Log entry: density and volume per atom of crystals of three elements

For 15 crystals of three elements I ran PET-MAD-S 1.6+D3(BJ) calculations in UPET to get the density and volume per atom. The values are in the table. I took the mean atomic mass from the formula, not from the calculations.

```json
[
  {"crystal": "WTeS (P-3m1)", "mean atomic mass (u)": 114, "density (g/cm³)": 8.841, "volume per atom (Å³)": 21.5},
  {"crystal": "Bi2TeSe (P3m1)", "mean atomic mass (u)": 156, "density (g/cm³)": 8.042, "volume per atom (Å³)": 32.2},
  {"crystal": "YInN2 (P4/nmm)", "mean atomic mass (u)": 58, "density (g/cm³)": 7.109, "volume per atom (Å³)": 13.5},
  {"crystal": "ZrHf2Se6 (C2/m)", "mean atomic mass (u)": 102, "density (g/cm³)": 6.740, "volume per atom (Å³)": 25.2},
  {"crystal": "CdSnO2 (Pm)", "mean atomic mass (u)": 66, "density (g/cm³)": 6.565, "volume per atom (Å³)": 16.6},
  {"crystal": "MoTeS (P-3m1)", "mean atomic mass (u)": 85, "density (g/cm³)": 6.560, "volume per atom (Å³)": 21.6},
  {"crystal": "Na2HgO2 (I4/mmm)", "mean atomic mass (u)": 56, "density (g/cm³)": 6.223, "volume per atom (Å³)": 14.9},
  {"crystal": "ZnHgS2 (Cm)", "mean atomic mass (u)": 83, "density (g/cm³)": 6.168, "volume per atom (Å³)": 22.2},
  {"crystal": "YAuS3 (C2/c)", "mean atomic mass (u)": 76, "density (g/cm³)": 5.604, "volume per atom (Å³)": 22.6},
  {"crystal": "Zr2SN2 (P6_3/mmc)", "mean atomic mass (u)": 49, "density (g/cm³)": 5.585, "volume per atom (Å³)": 14.4},
  {"crystal": "AlGa3Sb4 (Pmm2)", "mean atomic mass (u)": 90, "density (g/cm³)": 5.252, "volume per atom (Å³)": 28.6},
  {"crystal": "AlB3N4 (Cm)", "mean atomic mass (u)": 14, "density (g/cm³)": 3.438, "volume per atom (Å³)": 7.0},
  {"crystal": "Al3As2P (Cm)", "mean atomic mass (u)": 44, "density (g/cm³)": 3.326, "volume per atom (Å³)": 21.8},
  {"crystal": "MgAl2C2 (P-3m1)", "mean atomic mass (u)": 20, "density (g/cm³)": 3.014, "volume per atom (Å³)": 11.3},
  {"crystal": "LiAlO2 (P4_12_12)", "mean atomic mass (u)": 16, "density (g/cm³)": 2.673, "volume per atom (Å³)": 10.2}
]
```

Crystals with a higher mean atomic mass mostly have a larger volume per atom as well, though not in every case. WTeS and YAuS3 do not fit the trend: mean atomic mass 114 u against 76 u, yet volume per atom 21.5 Å³ against 22.6 Å³, so the volume per atom of WTeS is smaller. I get the smallest volume per atom for AlB3N4 (7.0 Å³) and the largest volume per atom for Bi2TeSe (32.2 Å³). Mean volume per atom: 11.6 Å³ over the 3 crystals that contain nitrogen, 20.7 Å³ over all others.